Computed density, effective hole mass, volume per atom and band gap of selected crystals that contain oxygen

For 14 crystals that contain oxygen, the density, effective hole mass, volume per atom and band gap were calculated with optB88-vdW using SIESTA. The results are given in the table.

```
crystal,structure,density (g/cm³),hole mass (mₑ),volume per atom (Å³),band gap (eV)
PbO,P4/nmm,8.6,3.6,21.46,1.41
BaSc2B2O7,R32,2.8,2.6,17.87,4.12
GeSnO2,Cmc2_1,5.5,1.2,16.99,1.53
Pb2SeSO6,Pm,6.5,2.4,15.78,2.79
Y2SnPbO6,R32,6.4,2.6,15.59,0.90
Sn2Pb4Sb2O13,Imm2,7.9,3.5,15.11,1.24
SrO2,I4/mmm,4.6,2.6,14.29,2.69
Sn2Pb4P2O13,Imm2,8.1,0.9,13.08,0.73
NaLiCrO4,Cmcm,2.7,2.9,12.69,2.53
Ta2O5,Pmm2,8.3,1.8,12.64,1.88
CaZnO2,I4_1/amd,4.8,1.2,11.96,2.48
ZrTiSiSnO8,P-1,5.2,1.9,11.10,1.62
MgSiO3,C2/c,3.0,3.3,11.01,4.58
ScTi2AgO6,I-42m,5.2,1.7,10.98,1.54
```

In general, the density is lower where the band gap is larger. Ta2O5 and Y2SnPbO6 do not follow this trend. Ta2O5 has the larger band gap (1.88 eV against 0.90 eV), but its density is higher (8.3 g/cm³ against 6.4 g/cm³). The 5 crystals that contain lead have a mean density of 7.5 g/cm³, compared with 4.7 g/cm³ for the others.